### Crystals of four elements, calculated mean nearest-neighbour distance, maximum zone-centre phonon frequency without LO shift and formation energy

Below are the mean nearest-neighbour distance, maximum zone-centre phonon frequency without LO shift and formation energy of 10 crystals of four elements, as calculated using MACE-MPA-0 in MACE 0.3.16.

| crystal | structure | mean nearest-neighbour distance (Å) | max. phonon at Γ, no LO shift (cm⁻¹) | formation energy (eV/atom) |
|---|---|---|---|---|
| Zn5CdSe3S3 | P3m1 | 2.43 | 308.2 | −0.73 |
| ZrPtP2Cl2 | P2/m | 2.42 | 349.0 | −0.56 |
| Fe2CuAuP2 | P-4m2 | 2.30 | 306.1 | 0.14 |
| Ti4CrAlN2 | P-6m2 | 2.25 | 503.7 | −0.99 |
| Zr3HfTi2N6 | Amm2 | 2.20 | 568.2 | −1.72 |
| ZrHfTi2N4 | Pmmm | 2.20 | 579.0 | −1.73 |
| Ca2TiSnO6 | Amm2 | 2.01 | 765.1 | −2.75 |
| Zr2HfSiO8 | Pmm2 | 1.98 | 711.9 | −3.08 |
| Zn2BeHg2O5 | C2/m | 1.93 | 850.3 | −1.06 |
| YGaBN3 | P3m1 | 1.82 | 972.5 | −0.38 |

Of the crystals listed, Zn5CdSe3S3 has the largest mean nearest-neighbour distance (2.43 Å) and YGaBN3 the smallest (1.82 Å). The data suggest that the maximum zone-centre phonon frequency without LO shift is generally lower for crystals with a larger mean nearest-neighbour distance. Compare Zn5CdSe3S3 with Fe2CuAuP2: mean nearest-neighbour distance 2.43 Å against 2.30 Å, maximum zone-centre phonon frequency without LO shift 308.2 cm⁻¹ against 306.1 cm⁻¹. Here the larger mean nearest-neighbour distance comes with a higher maximum zone-centre phonon frequency without LO shift, contrary to the tendency.